For 13 crystals of four elements, the formation energy, Young's modulus and elastic constant C12 were calculated with MACE-MPA-0, using MACE. The results are collected in the following table.

| crystal | formation energy (eV/atom) | Young's modulus (GPa) | C12 (GPa) |
|---|---|---|---|
| SrTi2SnO6 (Fm-3m) | -2.831 | 247 | 119 |
| ZnCo3PdPt3 (P4mm) | -0.169 | 239 | 103 |
| Mn6AlAuC2 (P4/mmm) | -0.145 | 218 | 93 |
| TiAl3Co3W (R-3m) | -0.181 | 179 | 104 |
| LuTiTeO6 (P312) | -2.554 | 170 | 120 |
| NiPd2PtSi4 (P4mm) | -0.486 | 165 | 147 |
| LaNbSi2O8 (I-4m2) | -2.918 | 148 | 47 |
| Mg3Zn3Cd2O8 (P3m1) | -1.883 | 91 | 81 |
| Al2In3As3P2 (R3m) | -0.325 | 71 | 48 |
| AlIn2SbAs2 (I-4m2) | -0.239 | 59 | 26 |
| Zn2Cd3CuO6 (P3m1) | -1.132 | 58 | 86 |
| BaZrPI (R3m) | -1.054 | 47 | 17 |
| Hg4TeSe2S (P3m1) | -0.171 | 36 | 34 |

Crystals with a higher Young's modulus tended to have a higher elastic constant C12 as well. This did not hold for ZnCo3PdPt3 and NiPd2PtSi4. The Young's modulus of ZnCo3PdPt3 was higher (239 GPa against 165 GPa), while its elastic constant C12 was lower (103 GPa against 147 GPa). A further exception was LaNbSi2O8. Its Young's modulus (148 GPa) was higher than that of Zn2Cd3CuO6 (58 GPa), yet its elastic constant C12 (47 GPa) was lower than the 86 GPa found for Zn2Cd3CuO6. A similar Young's modulus did not mean a similar elastic constant C12. The crystals AlIn2SbAs2 and Zn2Cd3CuO6 had a Young's modulus of 59 GPa and 58 GPa, but an elastic constant C12 of 26 GPa and 86 GPa.